Worked example: minimum direct gaps of crystals that contain sulfur

Let us work through a set of 15 crystals that contain sulfur. Their minimum direct gaps were calculated with GPAW 26.7.0 at the WC level and are listed below. Before these calculations, the crystal structures had been relaxed with PBEsol. Unlike the other columns, the mean atomic mass was not calculated with the method above but worked out from the formula. Keep in mind that some of these crystals exist only on paper, and calculations of this kind cannot tell us whether all of them can be made.

\begin{tabular}{lrrr}
\hline
crystal & structure & minimum direct gap (eV) & mean atomic mass (u) \\
\hline
Li2S & antifluorite & 4.2 & 15 \\
NaLi2S3 & Amm2 & 1.5 & 22 \\
Mg6SeS5 & P3m1 & 2.6 & 32 \\
Mg3FeS8 & R-3 & 0.8 & 32 \\
Sc2AlGaS6 & R3 & 1.8 & 38 \\
FeS2 & Pnnm & 1.2 & 40 \\
BaS3 & P-42\_1m & 1.3 & 58 \\
MgCdSeS & P3m1 & 1.6 & 62 \\
CoSbS & P2\_13 & 0.7 & 71 \\
Zn2HgS3 & Imm2 & 0.9 & 71 \\
ZrHf3S8 & I-42m & 1.1 & 74 \\
NaBiS2 & R-3m & 1.5 & 74 \\
Cd2SeS & Pmc2\_1 & 0.7 & 84 \\
Zn2HgSe2S & I-4m2 & 0.4 & 87 \\
Pb3TeSeS & P3m1 & 0.4 & 143 \\
\hline
\end{tabular}

In most rows, the minimum direct gap is smaller when the mean atomic mass is higher. This is a tendency rather than a strict rule. An exception appears with NaBiS2 and Mg3FeS8. Although NaBiS2 has the higher mean atomic mass (74 u against 32 u), its minimum direct gap of 1.5 eV is larger than the 0.8 eV of Mg3FeS8.